Densities of states near the Fermi level of crystals of space group R-3m

For 6 crystals of space group R-3m, the densities of states near the Fermi level were calculated with r2SCAN. The calculations were done in the unnamed code. The table shows the results. Before these calculations, all structures were relaxed with PBEsol. The mean atomic mass column was not calculated. It comes from the formula of each crystal.

| crystal | mean atomic mass (u) | DOS within 0.2 eV of the Fermi level (states/eV per atom) |
|---|---|---|
| Zn3In2 | 85.2 | 0.257 |
| CuW | 123.7 | 0.588 |
| Hf3Nb2CN4 | 78.9 | 0.331 |
| Hf2BC | 95.0 | 0.362 |
| TiCrC2 | 31.0 | 0.438 |
| Hf2Ta3C5 | 96.0 | 0.247 |

The density of states near the Fermi level ranges from 0.247 states/eV per atom for Hf2Ta3C5 to 0.588 states/eV per atom for CuW. The density of states near the Fermi level does not show a clear connection to the mean atomic mass here. Of the crystals in the table, 3 contain hafnium. Their mean density of states near the Fermi level is 0.313 states/eV per atom. The mean density of states near the Fermi level of all others is 0.428 states/eV per atom.